For 18 crystals of space group I4/mmm that contain oxygen, the elastic constant C13, Young's modulus, mean nearest-neighbour distance and bulk modulus were calculated with PBEsol using the unnamed code, and the results are collected in the table below.

| crystal | C13 (GPa) | Young's modulus (GPa) | mean nearest-neighbour distance (Å) | bulk modulus (GPa) |
|---|---|---|---|---|
| K2Na2I2O | 12 | 21 | 2.583 | 17.6 |
| RbO2 | 5 | 21 | 1.798 | 25.3 |
| Ba8As4H2O | 19 | 52 | 2.800 | 39.6 |
| Ba2Ca3As2O2 | 21 | 73 | 2.679 | 48.5 |
| Ca4Sb2O | 28 | 87 | 2.655 | 53.5 |
| Mg4Bi2O | 43 | 67 | 2.415 | 57.4 |
| Ba2Fe2Se2Cl2O | 36 | 48 | 2.642 | 61.0 |
| Ca4P2O | 32 | 114 | 2.504 | 66.5 |
| Ba3Bi2O6 | 35 | 87 | 2.306 | 77.9 |
| Sr2Ti2P2OF2 | 45 | 124 | 2.326 | 87.6 |
| Ba3In2O5F2 | 65 | 98 | 2.335 | 96.5 |
| Ba3Sc2O6 | 63 | 125 | 2.195 | 103.1 |
| Ba3Ga2O6 | 61 | 126 | 2.147 | 107.3 |
| K2La2Si3O10 | 75 | 178 | 1.935 | 122.1 |
| Sr2AlO4 | 90 | 157 | 2.075 | 122.3 |
| Sr3Al2O6 | 63 | 186 | 2.029 | 130.6 |
| Na2La2Si3O10 | 93 | 226 | 1.896 | 156.1 |
| La2CoO4 | 116 | 178 | 2.121 | 167.4 |

On the whole, the elastic constant C13 is higher where the bulk modulus is higher. Compare Ca4P2O with Mg4Bi2O: Ca4P2O has the higher bulk modulus (66.5 GPa against 57.4 GPa) but the lower elastic constant C13 (32 GPa against 43 GPa). The mean elastic constant C13 is 95 GPa among the 3 crystals that contain lanthanum and 41 GPa among the remainder. The elastic constant C13 ranges from 5 GPa for RbO2 to 116 GPa for La2CoO4.